I calculated the distance to the site's neighbours and change in volume per atom of 13 point defects in crystals that contain tin with MACE-MPA-0 in MACE, and the table below lists the results.

| crystal | crystal structure | defect | mean distance to neighbours (Å) | change in volume (%) |
|---|---|---|---|---|
| TiSnPb2O6 | P4mm | In-doped, cell of 40 atoms | 2.24 | -0.173 |
| SnO2 | rutile | 12.5% P | 2.39 | 11.878 |
| Si3Sn | P-3m1 | P-doped, cell of 32 atoms | 2.42 | -0.404 |
| SnC | P6_3mc | P-doped, cell of 32 atoms | 2.45 | 3.596 |
| CdCu2SnTe4 | I-42m | 6.25% S | 2.47 | -2.110 |
| ZnSnAsP | Pmm2 | 12.5% Si | 2.48 | -0.427 |
| Si4Ge3Sn | Pmm2 | 12.5% P, +4.5% biaxial strain in the (010) plane | 2.50 | -0.707 |
| Mo6SnS8 | R-3 | 12.5% Se | 2.52 | 1.385 |
| MnCo2Sn | Heusler | Ga-doped, cell of 32 atoms | 2.52 | -1.425 |
| GeSn2C | R3m | 14.3% P | 2.54 | -0.819 |
| Cu2ZnSnSe4 | I-42m | As-doped, cell of 40 atoms | 2.59 | -0.338 |
| Si5Ge2Sn3 | Cm | 10% Sb | 2.66 | 2.704 |
| Si3Ge2Sn | P3m1 | Bi-doped, +1% biaxial strain in the (0001) plane, cell of 24 atoms | 2.68 | 1.047 |

In these crystals the change in volume per atom and the distance to the site's neighbours look unrelated. The change in volume per atom runs from -2.110 % for CdCu2SnTe4 with 6.25% S up to 11.878 % for SnO2 with 12.5% P.